The table below lists volume per atom, density of states near the Fermi level and maximum atomic spin moment for 8 crystals of space group P-6m2 that contain arsenic. All values were calculated at the PBEsol level with VASP.

```
crystal     volume per atom (Å³)  DOS within 0.2 eV of the Fermi level (states/eV per atom)  max. spin moment of an atom (μB)
Mn2BiAs                    18.13                                                        0.5                             2.996
Ca3VAs2C                   21.54                                                        0.6                             1.875
TbSnAs                     24.42                                                        3.0                             5.613
Fe2AsBr                    16.41                                                        0.9                             1.871
Sc2CoSiAs4                 22.64                                                        0.9                             1.457
Mn2AsN                     10.29                                                        0.8                             1.084
Mn2AlAs3                   16.50                                                        0.7                             2.841
TbInAs                     23.91                                                        3.0                             5.606
```

There is a tendency for the volume per atom to be larger in crystals whose maximum atomic spin moment is larger, with some exceptions. Mn2AlAs3 and Sc2CoSiAs4 do not follow this tendency. Mn2AlAs3 has the larger maximum atomic spin moment (2.841 μB against 1.457 μB), but its volume per atom (16.50 Å³) is smaller than that of Sc2CoSiAs4 (22.64 Å³). A mean volume per atom of 14.97 Å³ is found for the 3 crystals that contain manganese, and one of 21.78 Å³ for the rest.